Bulk modulus and elastic constant C33 in a set of crystals that contain boron

The table below gives the bulk modulus and elastic constant C33 of 8 crystals that contain boron, calculated with PET-OMAD-S in UPET.

| crystal | bulk modulus (GPa) | C33 (GPa) |
|---|---|---|
| LiBS2 (I-42d) | 69.78 | 83.0 |
| InBSbAs (R3m) | 67.42 | 158.1 |
| Ti6Ga2B (P-62m) | 124.40 | 167.4 |
| GaBAs2 (P3m1) | 88.97 | 225.9 |
| InB3P4 (P-4m2) | 125.80 | 229.7 |
| GaB2P3 (P3m1) | 123.10 | 264.4 |
| Mg3ScB8 (P6/mmm) | 162.31 | 330.8 |
| B5P3N2 (R3m) | 202.29 | 537.6 |

On the whole, the elastic constant C33 and the bulk modulus rise together: a higher elastic constant C33 mostly goes with a higher bulk modulus. The trend does not hold for InBSbAs and LiBS2. Although InBSbAs has a higher elastic constant C33 (158.1 GPa versus 83.0 GPa), its bulk modulus is lower, at 67.42 GPa compared with 69.78 GPa.